**Computed values of band gap, elastic constant C13 and shear modulus for crystals of space group R3m**

In the table that follows, 8 crystals of space group R3m are listed together with their band gap, elastic constant C13 and shear modulus, as calculated with PBE in the unnamed code. Calculations of this kind do not show whether all of these crystals can be made, and some of them exist only on paper.

```
crystal     band gap (eV)  C13 (GPa)  shear modulus (GPa)
V2MnCoBi2           0.266      115.0                 30.4
AlGaIn5N7           0.000       75.8                 59.2
In3BAs2P2           0.000       35.6                 27.6
Pb4TeSe3            0.574       20.8                 13.4
GaIn4Sb5            0.000       20.6                 20.2
Li4CuAgSb2          0.384       15.6                 26.0
K4ZnSbAs            0.766        5.7                  6.3
K4ZnBiAs            0.499        5.3                  5.7
```

The highest elastic constant C13 in the table is found for V2MnCoBi2 (115.0 GPa), and the lowest elastic constant C13 for K4ZnBiAs (5.3 GPa). The elastic constant C13 and the shear modulus are broadly related in the same sense, a higher elastic constant C13 usually going with a higher shear modulus. The tendency does not hold for Pb4TeSe3 and Li4CuAgSb2. Here Pb4TeSe3 has the higher elastic constant C13 (20.8 GPa, against 15.6 GPa for Li4CuAgSb2), but its shear modulus, 13.4 GPa, is lower than the 26.0 GPa found for Li4CuAgSb2.